The table below lists the elastic constant C12, longitudinal speed of sound and elastic constant C13 of 12 crystals that contain sulfur. All values were calculated with PBE in GPAW.

```json
[
  {"crystal": "Hg4TeSe2S", "structure": "P3m1", "C12 (GPa)": 34.8, "longitudinal speed of sound (km/s)": 2.80, "C13 (GPa)": 27.7},
  {"crystal": "TiTl2As2S6", "structure": "P-3", "C12 (GPa)": 27.1, "longitudinal speed of sound (km/s)": 3.12, "C13 (GPa)": 13.9},
  {"crystal": "Pb2TeS", "structure": "P4/mmm", "C12 (GPa)": 44.2, "longitudinal speed of sound (km/s)": 3.22, "C13 (GPa)": 9.6},
  {"crystal": "Zn2HgTe2S", "structure": "P3m1", "C12 (GPa)": 30.7, "longitudinal speed of sound (km/s)": 3.34, "C13 (GPa)": 28.7},
  {"crystal": "CdPb2S3", "structure": "P-3m1", "C12 (GPa)": 47.3, "longitudinal speed of sound (km/s)": 3.51, "C13 (GPa)": 42.8},
  {"crystal": "Cd2HgSeS2", "structure": "P3m1", "C12 (GPa)": 38.7, "longitudinal speed of sound (km/s)": 3.53, "C13 (GPa)": 33.9},
  {"crystal": "ZnCd2SeS2", "structure": "P3m1", "C12 (GPa)": 38.5, "longitudinal speed of sound (km/s)": 4.06, "C13 (GPa)": 36.5},
  {"crystal": "Zn3TeSeS", "structure": "P3m1", "C12 (GPa)": 35.7, "longitudinal speed of sound (km/s)": 4.26, "C13 (GPa)": 31.2},
  {"crystal": "CdZnS2", "structure": "P3m1", "C12 (GPa)": 45.2, "longitudinal speed of sound (km/s)": 4.54, "C13 (GPa)": 39.5},
  {"crystal": "In2S3", "structure": "R-3c", "C12 (GPa)": 64.0, "longitudinal speed of sound (km/s)": 4.61, "C13 (GPa)": 45.0},
  {"crystal": "GaInS3", "structure": "R32", "C12 (GPa)": 72.6, "longitudinal speed of sound (km/s)": 5.02, "C13 (GPa)": 48.4},
  {"crystal": "Ga2CS", "structure": "P3m1", "C12 (GPa)": 60.6, "longitudinal speed of sound (km/s)": 5.74, "C13 (GPa)": 27.1}
]
```

In most cases, a higher elastic constant C12 goes together with a higher longitudinal speed of sound. The trend does not hold for Pb2TeS and Zn3TeSeS. Although Pb2TeS has the higher elastic constant C12 of the two (44.2 GPa against 35.7 GPa), its longitudinal speed of sound is lower than that of Zn3TeSeS (3.22 km/s against 4.26 km/s). The tendency is broken again by CdPb2S3 and ZnCd2SeS2. For CdPb2S3 we find a higher elastic constant C12 than for ZnCd2SeS2, namely 47.3 GPa against 38.5 GPa, and yet a longitudinal speed of sound of 3.51 km/s, which is lower than the 4.06 km/s found for ZnCd2SeS2. For the 3 crystals that contain mercury, the mean longitudinal speed of sound comes to 3.22 km/s. The other crystals give a mean of 4.23 km/s.